# Results for crystals that contain lead: band gaps

The table below contains 6 crystals that contain lead, together with their band gaps as calculated in Quantum ESPRESSO with PBEsol. The mean atomic mass follows from the chemical formula alone and is not a result of the calculations.

| crystal | structure | band gap (eV) | mean atomic mass (u) |
|---|---|---|---|
| Y4Al2Si4SnPb | P-1 | 0.0 | 70.7 |
| NaRePb2O6 | Fm-3m | 1.4 | 72.0 |
| SnPbO3 | Imma | 1.6 | 74.8 |
| HgPdPb2O4 | P4/mmm | 0.0 | 98.2 |
| MgPb3Te2Se2 | P3m1 | 0.7 | 132.4 |
| AlPb3 | Cu3Au type | 0.0 | 162.1 |

Although the mean atomic mass of Y4Al2Si4SnPb (70.7 u) is close to that of NaRePb2O6 (72.0 u), their band gap differs clearly: 0.0 eV against 1.4 eV. No clear connection between the mean atomic mass and the band gap can be seen among these crystals. For the 3 crystals that contain oxygen, the band gap averages 1.0 eV. The other crystals average 0.2 eV.